## Point defects in crystals that contain nitrogen, calculated defect formation energy and density of states near the Fermi level

This table covers 6 point defects in crystals that contain nitrogen. Listed are defect formation energy and density of states near the Fermi level, calculated at the r2SCAN level with VASP.

```
crystal     crystal structure                                               defect  defect formation energy (eV)  DOS within 0.4 eV of the Fermi level (states/eV per atom)
Ti4NbN5                  C2/m  N vacancy (next to 1 Nb and 5 Ti), cell of 29 atoms                           2.8                                                       0.43
ZrTiN2                 P4/mmm                         Ti vacancy, cell of 31 atoms                           2.5                                                       0.40
ZrTi3N4                 Pm-3m                  Zr-on-Ti antisite, cell of 32 atoms                           0.1                                                       0.40
Zr2Hf2TiN5                R3m                     H interstitial, cell of 41 atoms                           1.4                                                       0.31
ZrHf2NbN4                Cmmm                         Nb vacancy, cell of 31 atoms                           0.7                                                       0.28
Ta5NbN6                    Pm    Nb-on-Ta antisite (site 5 of 5), cell of 24 atoms                           0.0                                                       0.10
```

Crystals with a higher density of states near the Fermi level mostly have a higher defect formation energy as well. The Zr-on-Ti antisite in ZrTi3N4 and the H interstitial in Zr2Hf2TiN5 run against this tendency. The Zr-on-Ti antisite in ZrTi3N4 has the higher density of states near the Fermi level, 0.40 states/eV per atom against 0.31 states/eV per atom, yet its defect formation energy is lower: 0.1 eV against 1.4 eV. The highest density of states near the Fermi level in the table belongs to the N vacancy in Ti4NbN5 at 0.43 states/eV per atom, the lowest to the Nb-on-Ta antisite in Ta5NbN6 at 0.10 states/eV per atom.

Defect energies are given for neutral defects, with atoms exchanged with the pure elements.